# Computed maximum shift of a host atom and outward shift of the neighbours, point defects in crystals that contain germanium

Below are calculated values of maximum shift of a host atom and outward shift of the neighbours for 9 point defects in crystals that contain germanium. All calculations used PBE in the unnamed plane-wave code.

| crystal | crystal structure | defect | max. shift of a host atom (Å) | mean outward shift of neighbours (Å) |
|---|---|---|---|---|
| GeSn | P2_1/m | Ge vacancy (next to 4 Sn), cell of 23 atoms | 1.06 | -0.43 |
| SiGe11 | P3m1 | Ge vacancy (site 5 of 11), cell of 47 atoms | 0.34 | -0.28 |
| Si7Ge4Sn | Cm | Ge vacancy (site 1 of 4), cell of 23 atoms | 0.62 | -0.24 |
| Hf3GeO8 | C2 | O vacancy (site 2 of 4), cell of 23 atoms | 0.20 | -0.17 |
| Cr2MoGe6 | C222 | Ge vacancy (next to 2 Cr, 5 Ge and 3 Mo), cell of 35 atoms | 0.33 | -0.09 |
| Si6GeSn | P-42m | Si-on-Ge antisite, cell of 32 atoms | 0.05 | -0.05 |
| SiGe2Pb3C6 | P31m | Pb vacancy, cell of 35 atoms | 0.19 | -0.04 |
| Ti2SiGe | Pmmm | Ti-on-Si antisite, −1.2% biaxial strain in the (100) plane, cell of 32 atoms | 0.17 | 0.00 |
| Ga3Ge2 | R-3m | Ge-on-Ga antisite (next to 9 Ga and 3 Ge), cell of 35 atoms | 0.05 | 0.00 |

Sorting by maximum shift of a host atom shows a tendency: a larger maximum shift of a host atom is usually paired with a smaller outward shift of the neighbours. Compare the Ti-on-Si antisite in Ti2SiGe and the Si-on-Ge antisite in Si6GeSn. The maximum shift of a host atom is 0.17 Å for the Ti-on-Si antisite in Ti2SiGe and 0.05 Å for the Si-on-Ge antisite in Si6GeSn, and the outward shift of the neighbours is 0.00 Å for the Ti-on-Si antisite in Ti2SiGe and -0.05 Å for the Si-on-Ge antisite in Si6GeSn. The crystal with the larger maximum shift of a host atom thus has the larger outward shift of the neighbours, against the tendency. For the 3 crystals that contain tin, the mean maximum shift of a host atom is 0.58 Å, compared with 0.21 Å for the others.